Computed volume per atom and density in crystals that contain tin

For 12 crystals that contain tin, the volume per atom and density were calculated with HSE06 in the unnamed plane-wave code, and the results are collected in the table. The mean atomic mass requires no calculation beyond the formula, so it is not a computed result.

| crystal | structure | mean atomic mass (u) | volume per atom (Å³) | density (g/cm³) |
|---|---|---|---|---|
| Cs2SnI6 | Fm-3m | 127 | 46.1 | 4.6 |
| SnTe | zinc blende | 123 | 46.0 | 4.4 |
| SnSe | zinc blende | 99 | 38.1 | 4.3 |
| SnS | zinc blende | 75 | 34.0 | 3.7 |
| SnTe2 | R-3m | 125 | 31.7 | 6.5 |
| Sn2TeSe | P4/mmm | 111 | 29.9 | 6.2 |
| SnTe | CsCl type | 123 | 29.0 | 7.0 |
| Sn2TeS | P4/mmm | 99 | 28.7 | 5.7 |
| SnSe2 | CdI2 type | 92 | 26.3 | 5.8 |
| Mg2Sn | antifluorite | 56 | 25.7 | 3.6 |
| SnS2 | CdI2 type | 61 | 23.1 | 4.4 |
| SnO | CsCl type | 67 | 14.8 | 7.5 |

The volume per atom ranges from 14.8 Å³ for SnO to 46.1 Å³ for Cs2SnI6. There is a tendency for a higher mean atomic mass to go with a larger volume per atom. The trend does not hold everywhere. Compared with SnSe, SnTe (CsCl type) has a higher mean atomic mass (123 u against 99 u), but its volume per atom is smaller (29.0 Å³ against 38.1 Å³). The series SnS 34.0 Å³, SnSe 38.1 Å³, SnTe (zinc blende) 46.0 Å³ differs only in one element, taken from successive rows of the same group. The volume per atom rises with each step.